Listed here are 13 crystals of three elements together with their effective hole mass, effective electron mass and mean nearest-neighbour distance, each calculated with r2SCAN+D3(BJ) in VASP.

| crystal | structure | hole mass (mₑ) | electron mass (mₑ) | mean nearest-neighbour distance (Å) |
|---|---|---|---|---|
| In2TeSe | P3m1 | 0.18 | 0.10 | 2.74 |
| In2TeSe | P-6m2 | 0.15 | 0.10 | 2.74 |
| GaIn3Te4 | P3m1 | 0.19 | 0.11 | 2.75 |
| In2SeS | P3m1 | 0.29 | 0.16 | 2.58 |
| CsPbBr3 | cubic perovskite | 0.17 | 0.22 | 3.19 |
| Hg3SO6 | P3_121 | 1.61 | 0.34 | 1.79 |
| Sn2Se3S | P2_1/m | 0.45 | 0.35 | 2.64 |
| AlB2N3 | Cmc2_1 | 0.67 | 0.45 | 1.63 |
| HfSn3S8 | C2/m | 0.76 | 0.47 | 2.55 |
| MoTeSe | P-3m1 | 1.14 | 0.59 | 2.60 |
| MoTeS | R3m | 0.89 | 0.62 | 2.52 |
| Mo2TeSe3 | Imm2 | 1.09 | 0.70 | 2.56 |
| AuHO | Aem2 | 0.40 | 0.72 | 1.34 |

In most cases, a crystal with a larger effective electron mass has a smaller mean nearest-neighbour distance. MoTeSe and Hg3SO6 run against this tendency. MoTeSe has the larger effective electron mass of the two (0.59 mₑ against 0.34 mₑ), yet its mean nearest-neighbour distance is larger (2.60 Å against 1.79 Å). The largest mean nearest-neighbour distance in the table belongs to CsPbBr3, at 3.19 Å. The smallest belongs to AuHO, at 1.34 Å.